### Change in volume per atom and distance to the site's neighbours of tungsten-doped crystals

Using MACE-MPA-0+D3(BJ) in MACE, we calculated the change in volume per atom and distance to the site's neighbours of 7 tungsten-doped crystals, and the results are listed below.

```
crystal   crystal structure                                                              defect  change in volume (%)  mean distance to neighbours (Å)
MoTeS                P6_3mc                                           W-doped, cell of 24 atoms                  0.32                             2.57
GaCuSe2               I-42d                                           W-doped, cell of 40 atoms                  0.80                             2.44
MoSeS                 P-3m1                                           W-doped, cell of 36 atoms                  0.23                             2.42
TaNbN2                   Cm                                           W-doped, cell of 32 atoms                 −0.50                             2.20
HfSnO4                 Cmmm  W-doped, +1.6% biaxial strain in the (100) plane, cell of 24 atoms                  0.14                             2.11
ZrO2               P4_2/nmc                                           W-doped, cell of 24 atoms                 −1.56                             2.06
LaYTa2O8                 P2                                           W-doped, cell of 24 atoms                 −0.09                             2.03
```

The table spans distance to the site's neighbours values from 2.03 Å for W-doped LaYTa2O8 up to 2.57 Å for W-doped MoTeS. Crystals with a larger distance to the site's neighbours tend to have a larger change in volume per atom as well, though there are exceptions. Counterexample: W-doped MoTeS, distance to the site's neighbours 2.57 Å, change in volume per atom 0.32 %, against W-doped GaCuSe2, distance to the site's neighbours 2.44 Å, change in volume per atom 0.80 %. The distance to the site's neighbours is larger for W-doped MoTeS, the change in volume per atom smaller.